### Bulk modulus and band gap of crystals of two elements

Here are calculated values for 7 crystals of two elements, covering bulk modulus and band gap, obtained with PBEsol+D3(BJ) using the unnamed plane-wave code. The mean atomic mass does not depend on the calculations at all, as it is fixed by the formula.

```
crystal               bulk modulus (GPa)  mean atomic mass (u)  band gap (eV)
CoSb3 (skutterudite)                 107                 106.1           0.39
ZnTe (zinc blende)                    56                  96.5           1.42
NiAl (CsCl type)                     186                  42.8           0.00
NaBr (rock salt)                      25                  51.4           4.25
CoF2 (rutile)                        125                  32.3           0.03
HgF2 (fluorite)                      106                  79.5           0.80
Li2O (antifluorite)                   92                  10.0           4.98
```

The band gap spans from 0.00 eV for NiAl up to 4.98 eV for Li2O. Crystals with a higher bulk modulus tend to have a smaller band gap, though the trend is not strict. One pair that goes against the trend is Li2O and ZnTe. The bulk modulus is 92 GPa for Li2O and 56 GPa for ZnTe, while the band gap is 4.98 eV and 1.42 eV, so the band gap of Li2O is larger despite its higher bulk modulus.